The table below gives the formation energy, density of states near the Fermi level and volume per atom of 7 crystals of space group P-6m2 that contain gallium, as calculated with r2SCAN in the unnamed code.

| crystal | formation energy (eV/atom) | DOS within 0.2 eV of the Fermi level (states/eV per atom) | volume per atom (Å³) |
|---|---|---|---|
| ScGa3C3 | 0.544 | 0.547 | 13.941 |
| LaAlGa | −0.696 | 0.506 | 24.704 |
| Sc2GaP3 | −0.957 | 0.204 | 18.537 |
| CaLiGa | −0.285 | 0.746 | 23.270 |
| BaAlGa | −0.442 | 0.580 | 29.996 |
| TiGa2Ag | −0.196 | 0.517 | 16.354 |
| Be3Ga | 0.373 | 0.190 | 11.067 |

The formation energy is highest for ScGa3C3 (0.544 eV/atom) and lowest for Sc2GaP3 (−0.957 eV/atom). Where the volume per atom is larger, the formation energy is mostly lower. Against this tendency, BaAlGa has a larger volume per atom than Sc2GaP3 (29.996 Å³ against 18.537 Å³) and still a higher formation energy (−0.442 eV/atom against −0.957 eV/atom).